Calculated density and volume per atom of crystals of space group Pmmm that contain zinc

Listed below are 9 crystals of space group Pmmm that contain zinc together with their density and volume per atom. These values were obtained from calculations with MACE-MPA-0 performed in MACE. The column for the mean atomic mass was determined by the formula of each compound, not by the calculations.

```
crystal     mean atomic mass (u)  density (g/cm³)  volume per atom (Å³)
Mg2ZnCuO4                  30.19             5.12                  9.79
ZnGeB4                     30.21             5.06                  9.92
ZnCdO2                     52.45             7.32                 11.90
ZnCu3                      64.00             8.51                 12.49
Zn4Ni2PdPt                 85.05            10.55                 13.39
Ti2ZnSi                    47.30             5.30                 14.82
Ta2ZnSi                   113.84            12.26                 15.42
GdZn3                      88.35             7.33                 20.00
Zn3Cd3Te5S                100.29             6.56                 25.37
```

The mean atomic mass and the volume per atom tended to rise together: where the mean atomic mass was higher, the volume per atom was usually larger as well. A comparison of ZnCu3 and Ti2ZnSi gave a contrary result: ZnCu3 had a higher mean atomic mass (64.00 u, against 47.30 u for Ti2ZnSi), but its volume per atom was smaller (12.49 Å³, against 14.82 Å³). The volume per atom was largest for Zn3Cd3Te5S, at 25.37 Å³, and smallest for Mg2ZnCuO4, at 9.79 Å³.